**Crystals that contain oxygen: band gaps**

This page collects the calculated band gaps of 12 crystals that contain oxygen, obtained with vdW-DF-cx in SIESTA 5.4.2. Relaxation of the structures was done earlier with PBEsol, not with the method used here. Mean atomic masses come from the formulas, not from the calculations.

| crystal | structure | mean atomic mass (u) | band gap (eV) |
|---|---|---|---|
| VO2 | C2/m | 28 | 0.0 |
| HfNbO4 | P-4m2 | 56 | 0.0 |
| TiV3O6 | R3 | 30 | 0.0 |
| Hf2TiNbO8 | P2 | 52 | 0.0 |
| Nb2O5 | Pmmn | 38 | 2.0 |
| BaSrTi2O6 | Cm | 42 | 2.1 |
| TlSbO3 | R-3 | 75 | 2.5 |
| HfTiGe2O8 | C222 | 42 | 3.0 |
| CaZr3Pb2O9 | Amm2 | 58 | 3.1 |
| BaSrZr2O6 | P4/mmm | 50 | 3.2 |
| AlGa3O6 | R3 | 33 | 3.3 |
| SiGeO4 | C222_1 | 27 | 4.4 |

There is no clear link between band gap and mean atomic mass here. The 3 crystals that contain niobium have a mean band gap of 0.7 eV, the others one of 2.4 eV.